## Crystals of space group Pm: calculated mean nearest-neighbour distance and density

Here we look at 7 crystals of space group Pm. Their mean nearest-neighbour distance and density, as listed below, are results of calculations with PBEsol, performed in Quantum ESPRESSO 7.5. Only the mean atomic mass is not a calculated quantity here, as it follows from the formula.

```
crystal        mean atomic mass (u)  mean nearest-neighbour distance (Å)  density (g/cm³)
Ag3AuHg4Te4I4                146.31                                2.725            7.399
AlGa4In3Sb8                  101.53                                2.679            5.483
AlGa2InSb2As2                 84.33                                2.530            5.188
Ga3In3As5N                    78.52                                2.332            5.683
NbV3Si3Ge                     50.33                                2.528            6.028
Si3GeSn2N8                    36.17                                1.801            4.825
Si2GeSnO8                     31.29                                1.832            5.617
```

The mean nearest-neighbour distance ranges from 1.801 Å for Si3GeSn2N8 to 2.725 Å for Ag3AuHg4Te4I4. Broadly speaking, the mean atomic mass increases with the mean nearest-neighbour distance in this set, so that a larger mean nearest-neighbour distance generally means a higher mean atomic mass. Not every crystal fits this picture. For NbV3Si3Ge the mean nearest-neighbour distance is 2.528 Å, which is larger than the 2.332 Å of Ga3In3As5N, but for Ga3In3As5N the mean atomic mass is 78.52 u, and that of NbV3Si3Ge, 50.33 u, is lower.